Crystals of space group R-3m: net spin moment per atom, density of states near the Fermi level and degree of spin polarisation near the Fermi level

The net spin moment per atom, density of states near the Fermi level and degree of spin polarisation near the Fermi level of 13 crystals of space group R-3m are shown below. They were computed with the unnamed code at the PBEsol level. The mean atomic mass was not computed in the calculations. It is derived from the formula.

<table>
<tr><th>crystal</th><th>mean atomic mass (u)</th><th>net moment per atom (μB)</th><th>DOS within 0.2 eV of the Fermi level (states/eV per atom)</th><th>degree of spin polarisation (%)</th></tr>
<tr><td>Al2CoB6</td><td>19.75</td><td>0.2</td><td>0.4</td><td>51</td></tr>
<tr><td>CaCoF6</td><td>26.62</td><td>0.1</td><td>0.7</td><td>100</td></tr>
<tr><td>SrCoF6</td><td>32.57</td><td>0.1</td><td>0.8</td><td>100</td></tr>
<tr><td>AlCoCu2</td><td>53.25</td><td>0.4</td><td>0.7</td><td>43</td></tr>
<tr><td>FeCu</td><td>59.70</td><td>1.1</td><td>0.9</td><td>38</td></tr>
<tr><td>CrWN2</td><td>65.96</td><td>0.7</td><td>0.6</td><td>32</td></tr>
<tr><td>Co2Ni2Ru</td><td>67.26</td><td>0.8</td><td>1.4</td><td>43</td></tr>
<tr><td>NiAuO2</td><td>71.92</td><td>0.2</td><td>0.5</td><td>62</td></tr>
<tr><td>AlCoAg2</td><td>75.41</td><td>0.4</td><td>0.7</td><td>56</td></tr>
<tr><td>Fe2Ni2Pt</td><td>84.83</td><td>1.4</td><td>0.8</td><td>56</td></tr>
<tr><td>LiDy4MnCd2</td><td>117.09</td><td>2.8</td><td>4.0</td><td>83</td></tr>
<tr><td>FeCo2Pt4</td><td>136.29</td><td>1.1</td><td>1.0</td><td>54</td></tr>
<tr><td>FeCo2Au4</td><td>137.37</td><td>0.9</td><td>1.1</td><td>72</td></tr>
</table>

Crystals with a higher mean atomic mass mostly have a larger net spin moment per atom as well. The tendency does not hold for AlCoAg2 and FeCu. The mean atomic mass of AlCoAg2 is higher: 75.41 u against 59.70 u. But its net spin moment per atom is smaller: 0.4 μB against 1.1 μB. The mean atomic mass of FeCo2Au4, 137.37 u, is higher than the 84.83 u of Fe2Ni2Pt. Even so, the net spin moment per atom of FeCo2Au4 is smaller, at 0.9 μB compared with 1.4 μB for Fe2Ni2Pt. This is also an exception. Averaged over the 8 crystals that contain cobalt, the net spin moment per atom is 0.5 μB. Averaged over the others, it is 1.2 μB.